For 11 sheets that contain chromium, the net spin moment per atom and band gap were calculated with HSE06 using VASP 6.6.1, and the results are collected in the following table. Before these calculations, all structures were relaxed with PBEsol.

```
crystal     net moment per atom (μB)  band gap (eV)
VCrBr5Cl                       0.625          2.612
CrGaS2Cl2                      0.500          1.585
NbCrSe4                        0.481          0.000
CrIO                           1.000          1.825
Cr3InCl4O4                     0.750          3.651
Cr2SBr2O                       1.000          2.390
CrGaBr6                        0.375          3.372
CrNiBr6                        0.250          0.000
Cr3CoS4Br4                     0.750          1.039
CrFeBr6                        0.250          2.458
VCrBr3Cl3                      0.625          2.685
```

The 4 crystals that contain chlorine have a mean band gap of 2.633 eV, the others one of 1.583 eV. Comparing band gap with net spin moment per atom across the table reveals no clear pattern.